This table covers 8 crystals of space group Pmmm that contain silicon. For each it gives density of states near the Fermi level, lattice parameter a and density, as calculated with r2SCAN using VASP.

\begin{tabular}{lrrr}
\hline
crystal & DOS within 0.2 eV of the Fermi level (states/eV per atom) & a (Å) & density (g/cm³) \\
\hline
Ti2VMoSi4 & 0.550 & 3.45 & 5.25 \\
Ti2SiGe & 0.538 & 3.65 & 5.34 \\
TiPtSi2 & 0.516 & 3.52 & 8.78 \\
HfTi3Si2Ge2 & 0.508 & 3.72 & 6.78 \\
ZrTi3Si4 & 0.498 & 3.74 & 4.70 \\
ZrVPd2Si4 & 0.475 & 4.16 & 6.70 \\
Hf2SiGe & 0.387 & 3.75 & 10.48 \\
ZrHfSiGe & 0.350 & 3.77 & 8.32 \\
\hline
\end{tabular}

Where the density of states near the Fermi level is higher, the lattice parameter a is mostly smaller. Compare Ti2SiGe and TiPtSi2. The density of states near the Fermi level is higher for Ti2SiGe (0.538 states/eV per atom) than for TiPtSi2 (0.516 states/eV per atom). The lattice parameter a is larger for Ti2SiGe (3.65 Å) than for TiPtSi2 (3.52 Å).

The 5 crystals that contain titanium have a mean density of states near the Fermi level of 0.522 states/eV per atom. The rest average 0.404 states/eV per atom. The density of states near the Fermi level is highest for Ti2VMoSi4 (0.550 states/eV per atom) and lowest for ZrHfSiGe (0.350 states/eV per atom).